For 8 crystals of four elements, the table gives mean nearest-neighbour distances. The values come from PBEsol calculations run in VASP 6.6.1. The mean atomic mass follows directly from each formula and is not a result of the calculations.

| crystal | structure | mean atomic mass (u) | mean nearest-neighbour distance (Å) |
|---|---|---|---|
| Sn5Pb5Te4S6 | Cm | 116.6 | 2.8819 |
| Mg7PbTe2Se6 | Amm2 | 69.1 | 2.6161 |
| Zr4Hf2CN5 | P3m1 | 67.0 | 2.2626 |
| ZnCdW2O6 | R32 | 64.1 | 2.0284 |
| Ba2YCu3O7 | Pmmm | 51.2 | 2.0739 |
| Al2SnPbO6 | Pmm2 | 47.6 | 1.9419 |
| Sc4AlGaN6 | Cmmm | 30.0 | 2.1223 |
| Al2GaBN4 | I-42m | 23.8 | 1.7218 |

Mean nearest-neighbour distance ranges from 1.7218 Å for Al2GaBN4 up to 2.8819 Å for Sn5Pb5Te4S6. As a rule, the entries with a larger mean nearest-neighbour distance are also those with a higher mean atomic mass. Compare Sc4AlGaN6 with ZnCdW2O6. Sc4AlGaN6 has the larger mean nearest-neighbour distance, 2.1223 Å against 2.0284 Å, and still its mean atomic mass of 30.0 u is lower than the 64.1 u of ZnCdW2O6.